Listed here are 7 point defects in crystals that contain lutetium with their maximum atomic spin moment, substitution energy and maximum gap near the Fermi level. The values were calculated with PBE, using VASP 6.6.1.

```
crystal    crystal structure                      defect  max. spin moment of an atom (μB)  substitution energy (eV)  max. gap near the Fermi level (eV)
LuAl2GaO6                 R3  Cd-doped, cell of 40 atoms                             0.086                     3.656                                3.39
LuScSi2O7                 C2  Cd-doped, cell of 44 atoms                             0.118                     8.046                                4.44
LuTaO4                  P2/c  Zr-doped, cell of 24 atoms                             0.124                     1.369                                4.28
LuAl2BiO6                 R3  Ge-doped, cell of 40 atoms                             0.286                     1.015                                1.94
Lu2TaNbO8                 P2   N-doped, cell of 24 atoms                             0.424                     5.225                                2.30
LuGaIn2O6                 R3   N-doped, cell of 40 atoms                             0.529                     4.813                                0.78
LuYO3                   P3m1  Ti-doped, cell of 30 atoms                             0.837                     2.643                                3.44
```

The substitution energy ranges from 1.015 eV for Ge-doped LuAl2BiO6 to 8.046 eV for Cd-doped LuScSi2O7. Within this set, knowing the maximum gap near the Fermi level of a crystal says little about its substitution energy. All defects are taken as neutral, with energies referred to exchange of atoms with the pure elements.